### Calculated defect formation energy and gap between filled and empty levels for point defects in crystals that contain barium

In this experiment 10 point defects in crystals that contain barium were calculated with PBE in GPAW, and their defect formation energy and gap between filled and empty levels are set out below.

```
crystal    crystal structure                                                                            defect  defect formation energy (eV)  gap between filled and empty levels (eV)
BaSrF4                Pmn2_1                               F vacancy (next to 3 Ba and 1 Sr), cell of 23 atoms                           6.4                                     0.591
Ba2ZnHgO4             P4/mmm  O vacancy (5-fold site), +2% biaxial strain in the (001) plane, cell of 31 atoms                           1.7                                     0.235
Ba3ZrSnO7               I4mm                               O vacancy (next to 1 Sn and 1 Zr), cell of 23 atoms                           4.5                                     0.780
BaCd2SeC                P3m1          O interstitial, −1% biaxial strain in the (0001) plane, cell of 31 atoms                          -2.8                                     0.000
Ba2TiPbO6              Fm-3m                                                       O vacancy, cell of 29 atoms                           2.2                                     0.843
BaZrO3      cubic perovskite                                               Ba-on-Zr antisite, cell of 35 atoms                           9.3                                     3.389
Ba2ScTaO6             P4/mmm                                                  H interstitial, cell of 31 atoms                           3.1                                     0.641
BaFe2S4                 I4/m                                                      Fe vacancy, cell of 27 atoms                           3.0                                     0.000
BaTiSi3O9              P-6c2                                                 Ba interstitial, cell of 29 atoms                           0.8                                     0.000
Ba3AlAs3                Cmce                                               As-on-Al antisite, cell of 28 atoms                           1.6                                     0.442
```

- Of the crystals in the table, the Ba-on-Zr antisite in BaZrO3 has the highest defect formation energy, at 9.3 eV, and the O interstitial in BaCd2SeC the lowest, at -2.8 eV.
- Sorting the table by defect formation energy shows the gap between filled and empty levels increasing for the most part.
- An exception is the F vacancy in BaSrF4: its defect formation energy is higher than that of the O vacancy in Ba2TiPbO6 (6.4 eV against 2.2 eV), yet its gap between filled and empty levels is smaller (0.591 eV against 0.843 eV).

Defect energies are for neutral defects, with atoms exchanged with the pure elements.